The table below lists the surface energy and mean nearest-neighbour distance of 9 films with (001) faces, all of which were calculated with MACE-MPA-0 in MACE 0.3.16.

| crystal | crystal structure | film | surface energy (J/m²) | mean nearest-neighbour distance (Å) |
|---|---|---|---|---|
| CePtSi2(001) | Cmcm | 8.5 Å | 1.2 | 2.567 |
| LaRhSi(001) | P2_13 | 9.5 Å | 1.2 | 2.518 |
| Sc5PN4(001) | I4/m | 4.8 Å | 0.8 | 2.156 |
| NiRuMo(001) | C2/m | 18.0 Å | 2.9 | 2.562 |
| TiPt(001) | Pmma | 9.6 Å | 1.7 | 2.686 |
| Ta2NbSi3Ge3(001) | C2 | 6.7 Å | 1.6 | 2.656 |
| Ba2IrO4(001) | I4/mmm | 19.8 Å | 0.4 | 2.242 |
| LaScO3(001) | Pnma | 5.7 Å | 1.1 | 2.093 |
| Tc(001) | fcc | 7.7 Å | 2.6 | 2.613 |

Of all the entries, NiRuMo(001) shows the highest surface energy, namely 2.9 J/m², and Ba2IrO4(001) the lowest, namely 0.4 J/m². Looking across the table, the surface energy and the mean nearest-neighbour distance mostly move together, so that a higher surface energy usually comes with a larger mean nearest-neighbour distance. The comparison between NiRuMo(001) and Ta2NbSi3Ge3(001) runs the other way. Although the surface energy of NiRuMo(001) is higher, at 2.9 J/m² against 1.6 J/m², its mean nearest-neighbour distance is smaller, at 2.562 Å against 2.656 Å.